### Surface energy and work function of films with (001) faces

Listed here are 11 films with (001) faces with their surface energy and work function. The values come from calculations with PBEsol, run in the unnamed code.

```
crystal       crystal structure    film  surface energy (J/m²)  work function (eV)
ThGe2(001)                 Cmcm   4.0 Å                   1.14                3.77
HfPtSi(001)                Pnma  15.0 Å                   2.63                4.24
RuP4(001)                   P-1   4.7 Å                   1.62                4.92
RuO2(001)                rutile  20.1 Å                   1.97                4.39
HfTa2C3(001)             I4/mmm  20.2 Å                   1.88                3.66
SnBi(001)                  Cmce   6.5 Å                   0.38                3.94
AlAs(001)             rock salt  13.1 Å                   0.54                4.76
NiRuGe2(001)               P2_1   4.7 Å                   1.26                4.79
TaTeS(001)                I-4m2  15.7 Å                   0.42                4.74
Ir(001)                     fcc  15.3 Å                   3.25                5.67
Ni3Sn4(001)                C2/m   5.0 Å                   1.02                4.42
```

Across these crystals, surface energies and work functions vary without evident connection. Of the crystals listed, Ir(001) has the highest surface energy, 3.25 J/m², and SnBi(001) the lowest, 0.38 J/m².